## Elastic constant C33, lattice parameter a and electronic permittivity in a set of crystals of space group P3m1 that contain sulfur

Below are the elastic constant C33, lattice parameter a and electronic permittivity of 17 crystals of space group P3m1 that contain sulfur. They were calculated with PBE. The program was VASP. These results say nothing about whether each crystal can be made. Some are known only from calculations.

```
crystal     C33 (GPa)  a (Å)  electronic relative permittivity
Mg2SeS           75.0  4.150                              4.34
Mg3Se2S          83.3  4.164                              4.45
Mg4TeSe2S        66.4  4.290                              4.79
Mg3TeSeS         76.0  4.277                              4.85
Mg2ZnCdS4        97.1  4.030                              4.94
Mg3Zn2CdS6      105.8  3.992                              4.94
Mg4Te2SeS        62.3  4.366                              5.04
CaZnCdS3         91.7  4.144                              5.24
MgZnSeS         101.9  4.033                              5.36
ZnBeS2          179.3  3.640                              5.54
ZnBeCdS3        147.5  3.810                              5.82
CdZnS2          115.5  4.008                              6.03
Zn2CdS3         119.7  3.955                              6.09
Zn3SeS2         122.0  3.919                              6.39
Zn2SeS          122.8  3.948                              6.49
LaYS3            64.0  4.521                              6.89
CaBe2CS         199.6  3.432                              7.29
```

No crystal in the table has an elastic constant C33 above that of CaBe2CS, which is 199.6 GPa. None has an elastic constant C33 below that of Mg4Te2SeS, which is 62.3 GPa. In most cases, the crystal with the larger lattice parameter a has the lower elastic constant C33. Compare Mg3Se2S with Mg2SeS. The lattice parameter a is larger for Mg3Se2S (4.164 Å against 4.150 Å). The elastic constant C33 is higher for Mg3Se2S (83.3 GPa against 75.0 GPa). This runs against the tendency. Of the crystals in the table, 3 contain beryllium. For these, the elastic constant C33 averages 175.5 GPa. For the rest, it averages 93.1 GPa.